The table lists the band gap and mean nearest-neighbour distance of 9 crystals that contain arsenic. All values were calculated with GAM in VASP.

| crystal | band gap (eV) | mean nearest-neighbour distance (Å) |
|---|---|---|
| Mg3AsN (Pm-3m) | 0.38 | 2.3110 |
| Cd2Ge2AsP3 (C2) | 0.66 | 2.4314 |
| Al6Sb2AsP3 (P3m1) | 0.60 | 2.4462 |
| Cd2GeSnAsP3 (P1) | 0.51 | 2.4587 |
| Al7Sb3As4 (R3m) | 0.36 | 2.5502 |
| SrIrAs (P6_3/mmc) | 0.00 | 2.7530 |
| SrRhAs (P6_3/mmc) | 0.00 | 2.7645 |
| SrPtAs (P6_3/mmc) | 0.00 | 2.8047 |
| Sr2Au2AsP (P-6m2) | 0.00 | 2.8504 |

A mean band gap of 0.00 eV holds for the 4 crystals that contain strontium. The other crystals have a mean band gap of 0.50 eV. The band gap and the mean nearest-neighbour distance tend to move in opposite directions. A larger band gap usually goes with a smaller mean nearest-neighbour distance. Al6Sb2AsP3 and Mg3AsN break the pattern. The band gap is 0.60 eV for Al6Sb2AsP3 and 0.38 eV for Mg3AsN. The mean nearest-neighbour distance is 2.4462 Å for Al6Sb2AsP3 and 2.3110 Å for Mg3AsN, so that of Al6Sb2AsP3 is larger.